### Films that contain niobium: work function and surface energy

The data set covers 13 films that contain niobium. For each of them the table gives the work function and surface energy, calculated with PBE in Quantum ESPRESSO.

```json
[
  {"crystal": "NbAs2(100)", "crystal structure": "C2/m", "film": "16.4 Å", "work function (eV)": 4.65, "surface energy (J/m²)": 1.41},
  {"crystal": "TaNbTc2(110)", "crystal structure": "Heusler", "film": "4.5 Å", "work function (eV)": 4.43, "surface energy (J/m²)": 2.66},
  {"crystal": "Nb2TeC(100)", "crystal structure": "Imm2", "film": "9.6 Å", "work function (eV)": 4.30, "surface energy (J/m²)": 0.71},
  {"crystal": "NbV2Si6(001)", "crystal structure": "C222", "film": "19.3 Å", "work function (eV)": 4.24, "surface energy (J/m²)": 2.20},
  {"crystal": "TaNbSi(11-20)", "crystal structure": "P3m1", "film": "8.4 Å", "work function (eV)": 4.18, "surface energy (J/m²)": 2.09},
  {"crystal": "Nb2CO(11-20)", "crystal structure": "P-6m2", "film": "9.0 Å", "work function (eV)": 4.03, "surface energy (J/m²)": 2.49},
  {"crystal": "NbW(110)", "crystal structure": "Cmme", "film": "9.2 Å", "work function (eV)": 3.96, "surface energy (J/m²)": 2.92},
  {"crystal": "NbBi(110)", "crystal structure": "I4_1md", "film": "6.8 Å", "work function (eV)": 3.81, "surface energy (J/m²)": 0.45},
  {"crystal": "HfNbC2(010)", "crystal structure": "Pmmn", "film": "9.1 Å", "work function (eV)": 3.68, "surface energy (J/m²)": 1.45},
  {"crystal": "HfNb2C3(100)", "crystal structure": "C2/m", "film": "4.8 Å", "work function (eV)": 3.65, "surface energy (J/m²)": 3.33},
  {"crystal": "TiNb(100)", "crystal structure": "Cmmm", "film": "4.9 Å", "work function (eV)": 3.51, "surface energy (J/m²)": 1.88},
  {"crystal": "Nb2C(11-20)", "crystal structure": "CdI2 type", "film": "6.3 Å", "work function (eV)": 3.38, "surface energy (J/m²)": 3.05},
  {"crystal": "ScNb(11-20)", "crystal structure": "WC type", "film": "9.2 Å", "work function (eV)": 3.09, "surface energy (J/m²)": 1.28}
]
```

Of all the crystals here, HfNb2C3(100) has the highest surface energy (3.33 J/m²) and NbBi(110) the lowest surface energy (0.45 J/m²). I could not find a clear link between the surface energy and the work function in these data.